Below are the work function and density of states near the Fermi level of 11 films with (001) faces. All values were calculated with r2SCAN+rVV10 using VASP 6.6.1. All calculations start from structures relaxed with PBEsol.

| crystal | crystal structure | film | work function (eV) | DOS within 0.2 eV of the Fermi level (states/eV per atom) |
|---|---|---|---|---|
| Pd3B(001) | Pnma | 9.7 Å | 5.008 | 0.37 |
| PtMo(001) | Pmma | 19.7 Å | 5.273 | 0.72 |
| RuO2(001) | – | 8 Å, Ru at the surface | 4.380 | 0.48 |
| FeRu(001) | Fd-3m | 3.7 Å | 4.692 | 1.18 |
| Ta3Si5Ge(001) | – | 13 Å, Si at the surface | 4.281 | 0.60 |
| Pt2SiGe(001) | P2_1/c | 11.0 Å | 5.025 | 0.32 |
| Li2Pt3B(001) | P4_332 | 10.1 Å | 4.388 | 0.25 |
| ReTe2(001) | – | 13 Å, Te at the surface | 4.746 | 0.51 |
| Ti3Nb2N5(001) | Immm | 15.2 Å | 3.430 | 0.47 |
| NiAuSn(001) | – | 12 Å, Sn at the surface | 4.578 | 0.65 |
| TaW2Mo(001) | C2/c | 4.5 Å | 4.696 | 1.10 |

With 5.273 eV, PtMo(001) has the largest work function listed, while Ti3Nb2N5(001) has the smallest at 3.430 eV. No clear relation between work function and density of states near the Fermi level can be seen in this table.